Results for crystals of space group P2_13: effective hole mass and density

The table gives effective hole mass and density of 8 crystals of space group P2_13. These are calculated values, obtained with PBEsol in VASP 6.6.1.

| crystal | hole mass (mₑ) | density (g/cm³) |
|---|---|---|
| Hg3PIO4 | 2.09 | 8.81 |
| PtAsN | 0.40 | 11.88 |
| NaO3F | 5.14 | 2.50 |
| TiSO | 0.64 | 4.11 |
| CoAsS | 0.47 | 6.63 |
| PtSnS | 0.33 | 10.07 |
| Hg3PBrO4 | 2.75 | 8.69 |
| NaBrO3 | 3.57 | 3.37 |

Crystals with a higher density mostly have a smaller effective hole mass. Hg3PIO4 and CoAsS do not fit. With 8.81 g/cm³ against 6.63 g/cm³, Hg3PIO4 has the higher density. Its effective hole mass, 2.09 mₑ, is nonetheless larger than that of CoAsS, 0.47 mₑ. The 5 crystals that contain oxygen have a mean density of 5.50 g/cm³. The others average 9.53 g/cm³.